### Ionisation energy, electron affinity and minimum direct gap of films with (100) faces from calculation

Using GPAW 26.7.0 with HSE06@PBE, we calculated the ionisation energy, electron affinity and minimum direct gap of 11 films with (100) faces, and the results are collected in the table. Before the calculations, each structure was relaxed with PBE.

```
crystal,crystal structure,film,ionisation energy (eV),electron affinity (eV),minimum direct gap (eV)
GaTlTeSe(100),P4/mbm,12.7 Å,5.8,4.72,1.3
Pb5SeS4(100),C2/m,12.3 Å,5.2,3.67,1.5
Ga4InP5(100),Imm2,7.9 Å,5.8,3.81,2.0
KNaSe(100),Pnma,8.1 Å,4.1,1.65,2.5
ZnCd2Se3(100),I-4m2,4.3 Å,6.3,3.54,2.8
Al4N3F3(100),C2,8.2 Å,5.9,2.21,3.8
Li3AgBrCl3(100),I4mm,10.3 Å,7.0,2.84,4.9
Si2CN4(100),Aea2,5.5 Å,7.3,2.36,5.1
SrBr2(100),Pnma,17.3 Å,7.6,2.08,5.5
YTaO4(100),I-4m2,4.0 Å,8.2,2.21,6.4
KClO3(100),Pnma,6.9 Å,7.7,0.78,7.0
```

KClO3(100) has the largest minimum direct gap in the table, at 7.0 eV, and GaTlTeSe(100) the smallest, at 1.3 eV. Across the table, minimum direct gap mostly increases along with ionisation energy, so a higher ionisation energy tends to mean a larger minimum direct gap. Consider GaTlTeSe(100) and KNaSe(100). Although the ionisation energy of GaTlTeSe(100) is higher (5.8 eV against 4.1 eV), its minimum direct gap is smaller: 1.3 eV against 2.5 eV. For GaTlTeSe(100) and Al4N3F3(100), the ionisation energy hardly differs (5.8 eV against 5.9 eV), while the minimum direct gap does (1.3 eV against 3.8 eV). Averaged over the 4 crystals that contain selenium, the minimum direct gap is 2.0 eV. For the rest, it is 5.0 eV.